A comparison of formation energy, volume per atom and density for crystals that contain manganese

In the following table I have gathered the formation energy, volume per atom and density of 14 crystals that contain manganese, which were obtained from SevenNet-l3i5 calculations carried out in SevenNet. While the other values come from the calculations, the mean atomic mass is fixed by the formula of each crystal.

```
crystal     structure  mean atomic mass (u)  formation energy (eV/atom)  volume per atom (Å³)  density (g/cm³)
TaMn2Al       Heusler                 79.45                     −0.3422                13.447            9.811
La2MnCoSi2      P-4m2                 74.64                     −0.6182                20.200            6.136
Mn3Ni7PdPt       Pmmm                 73.10                     −0.1060                12.159            9.982
Y2Mn2AlSb        Amm2                 72.74                     −0.3624                21.572            5.599
MnFeNi9Pt        Amm2                 69.51                     −0.0769                11.349           10.170
MnCrSe2        P4/mmm                 66.22                     −0.3109                19.066            5.767
Mn2CdNi4Si       R-3m                 60.64                     −0.2232                12.591            7.998
MnFeCo3Ni3       P4mm                 57.96                     −0.0126                10.933            8.803
Mn2FeNi          P2/m                 56.10                      0.0469                10.722            8.689
MnNiP           P-62m                 48.20                     −0.5936                11.404            7.018
Mn4N            Pm-3m                 46.75                     −0.1769                10.490            7.401
MnFe2CoB2        Cmm2                 41.20                     −0.3474                 8.899            7.688
MnSi2          I4/mcm                 37.04                     −0.3542                12.532            4.907
TiMn2B6          R-3m                 24.73                     −0.5806                 7.808            5.260
```

In most cases, the crystals with a higher mean atomic mass are also the ones whose volume per atom is larger, so the two properties tend to rise together. One exception can be seen when comparing MnFeCo3Ni3 with MnSi2. Although MnFeCo3Ni3 has the higher mean atomic mass (57.96 u against 37.04 u), its volume per atom of 10.933 Å³ is smaller than that of MnSi2, which is 12.532 Å³.

In terms of mean atomic mass, Mn3Ni7PdPt and Y2Mn2AlSb are almost the same (73.10 u against 72.74 u), whereas their volume per atom is clearly different (12.159 Å³ against 21.572 Å³). If the table is split into the 4 crystals that contain iron and the others, the mean volume per atom is 10.476 Å³ for the first group and 14.127 Å³ for the second.